Comparison of films with (10-10) faces by minimum direct gap, ionisation energy and electron affinity

Below are 7 films with (10-10) faces with their minimum direct gap, ionisation energy and electron affinity, each calculated in VASP 6.6.1 using HSEsol. These calculations use structures relaxed earlier with PBEsol.

```
crystal           crystal structure                    film  minimum direct gap (eV)  ionisation energy (eV)  electron affinity (eV)
InN(10-10)                 wurtzite                  12.3 Å                      0.9                    5.78                   4.896
In3Sb2P(10-10)                    –  12 Å, P at the surface                      0.9                    5.33                   4.385
Si(10-10)                  P6_3/mmc        13.3 Å, H-capped                      1.3                    4.92                   3.626
Al6SeC3S2(10-10)               P31m                  10.4 Å                      2.3                    5.30                   2.990
SnC(10-10)                   P6_3mc        12.3 Å, H-capped                      2.5                    5.00                   2.517
C(10-10)                   P6_3/mmc         6.5 Å, H-capped                      3.1                    3.90                   0.794
ZnSe(10-10)                wurtzite                   3.4 Å                      3.3                    6.37                   3.030
```

The largest electron affinity belongs to InN(10-10) (4.896 eV), the smallest to C(10-10) (0.794 eV). Across the table, electron affinities and minimum direct gaps mostly move in opposite directions. Not every pair follows the rule. The electron affinity of ZnSe(10-10) is larger than that of SnC(10-10), 3.030 eV against 2.517 eV, yet its minimum direct gap, 3.3 eV, is larger than that of SnC(10-10), 2.5 eV. Of the crystals listed, 3 contain carbon. Their mean electron affinity is 2.100 eV, that of the others 3.984 eV.